Calculated band gap, electron affinity and ionisation energy of films that contain strontium

The following table holds the band gap, electron affinity and ionisation energy of 6 films that contain strontium. All values come from calculations with r2SCAN in the unnamed plane-wave code. Before these calculations, we relax the crystal structures with PBEsol.

```
crystal,crystal structure,film,band gap (eV),electron affinity (eV),ionisation energy (eV)
SrTaNO2(010),Pmc2_1,23.0 Å,1.79,3.909,5.699
Sr2ZrHfO6(100),I4/m,5.7 Å,4.23,1.273,5.503
SrCaCd4Sb4(010),C2/m,4.7 Å,1.56,3.133,4.696
SrZn2Sb2(11-20),P-3m1,4.5 Å,1.48,2.914,4.390
SrNiO2(001),Cmcm,7.4 Å,0.63,2.593,3.227
Sr3Fe2O5(010),Immm,3.8 Å,0.95,1.532,2.484
```

Sr2ZrHfO6(100) gives the largest band gap, 4.23 eV. At the other end, SrNiO2(001) gives 0.63 eV. The table shows a tendency for the ionisation energy to increase with the band gap. A comparison of Sr2ZrHfO6(100) and SrTaNO2(010) runs against this tendency. Sr2ZrHfO6(100) has the larger band gap of the two (4.23 eV against 1.79 eV), while its ionisation energy (5.503 eV) is lower than that of SrTaNO2(010) (5.699 eV).